This report covers 9 films that contain nickel. Their work function and density of states near the Fermi level were obtained from PBE+rVV10L calculations carried out with VASP 6.6.1. The crystal structures were relaxed beforehand with PBEsol, a different method from the one used for these values.

| crystal | crystal structure | film | work function (eV) | DOS within 0.2 eV of the Fermi level (states/eV per atom) |
|---|---|---|---|---|
| CoNiSi4(101) | P4/mmm | 12.3 Å | 4.959 | 0.3 |
| Ni4PtSi5(001) | – | 14 Å, Pt at the surface | 4.720 | 0.3 |
| Fe3Ni5Pd2B10(010) | – | 7 Å, Pd at the surface | 4.910 | 0.4 |
| NiPtSi2(010) | Pmc2_1 | 17.4 Å | 4.748 | 0.4 |
| NiPtGe2(010) | P2_1/m | 7.2 Å | 4.734 | 0.5 |
| Ni2B(101) | I4/mcm | 6.4 Å | 4.965 | 0.7 |
| HfCoNiSi2(100) | I-4m2 | 7.4 Å | 4.529 | 0.8 |
| LuAlNiRe(110) | F-43m | 4.4 Å | 3.163 | 0.9 |
| Ni3PdPt2(100) | – | 8 Å, Pt at the surface | 5.470 | 1.5 |

In this table the density of states near the Fermi level and the work function show no clear relation to each other. Of the crystals in the table, 4 contain silicon. Their mean density of states near the Fermi level is 0.5 states/eV per atom, while the others have a mean of 0.8 states/eV per atom.